**Calculated maximum zone-centre phonon frequency without LO shift, elastic constant C13 and minimum optical phonon frequency for crystals of space group P3m1**

We calculated maximum zone-centre phonon frequency without LO shift, elastic constant C13 and minimum optical phonon frequency for 8 crystals of space group P3m1 with MACE-MPA-0, using MACE 0.3.16. The table gives the results.

\begin{tabular}{lrrr}
\hline
crystal & max. phonon at Γ, no LO shift (cm⁻¹) & C13 (GPa) & min. optical phonon at Γ (cm⁻¹) \\
\hline
Zn2CuO3 & 461.35 & 86 & 59.7 \\
YScTi2O6 & 488.98 & 131 & 98.0 \\
NbMo3C2N2 & 643.70 & 271 & 75.6 \\
TiAl2Mo3C2 & 579.36 & 126 & 76.2 \\
SiSnC4 & 1096.12 & 80 & 19.1 \\
CoNiRu2 & 252.70 & 122 & 113.4 \\
PdPtSi & 322.63 & 134 & 92.1 \\
PtSiSnC & 685.73 & 97 & 21.0 \\
\hline
\end{tabular}

SiSnC4 has the highest maximum zone-centre phonon frequency without LO shift in the table, 1096.12 cm⁻¹. The lowest maximum zone-centre phonon frequency without LO shift, 252.70 cm⁻¹, belongs to CoNiRu2. Crystals with a higher minimum optical phonon frequency mostly have a lower maximum zone-centre phonon frequency without LO shift.

One exception is TiAl2Mo3C2 compared with Zn2CuO3: its minimum optical phonon frequency is higher (76.2 cm⁻¹ against 59.7 cm⁻¹), but its maximum zone-centre phonon frequency without LO shift is higher (579.36 cm⁻¹ against 461.35 cm⁻¹). Separating the 4 crystals that contain carbon gives a mean maximum zone-centre phonon frequency without LO shift of 751.23 cm⁻¹ for them and 381.42 cm⁻¹ for the rest.